The table lists the maximum zone-centre phonon frequency without LO shift, volume per atom, minimum optical phonon frequency and shear modulus of 6 crystals of space group F-43m, calculated with PET-OMat-S+D3(BJ) in UPET 0.3.1.

| crystal | max. phonon at Γ, no LO shift (cm⁻¹) | volume per atom (Å³) | min. optical phonon at Γ (cm⁻¹) | shear modulus (GPa) |
|---|---|---|---|---|
| NaLaMgMoO6 | 851.56 | 11.9 | -194.8 | 44 |
| LiAl5S8 | 517.26 | 17.5 | 118.2 | 44 |
| BeMoO4 | 998.99 | 19.8 | 14.6 | 28 |
| SrLiTiH6 | 1564.83 | 12.0 | 160.7 | 22 |
| CsRbMnH6 | 1688.42 | 18.3 | 64.2 | 6 |
| CsKMnH6 | 1700.89 | 17.5 | 76.1 | 5 |

The 3 crystals that contain hydrogen have a mean shear modulus of 11 GPa, the others one of 39 GPa. Shear modulus and maximum zone-centre phonon frequency without LO shift mostly run opposite: a higher shear modulus usually means a lower maximum zone-centre phonon frequency without LO shift.

The phonon table uses negative numbers to denote imaginary frequencies. An imaginary frequency means the structure is unstable in the form considered.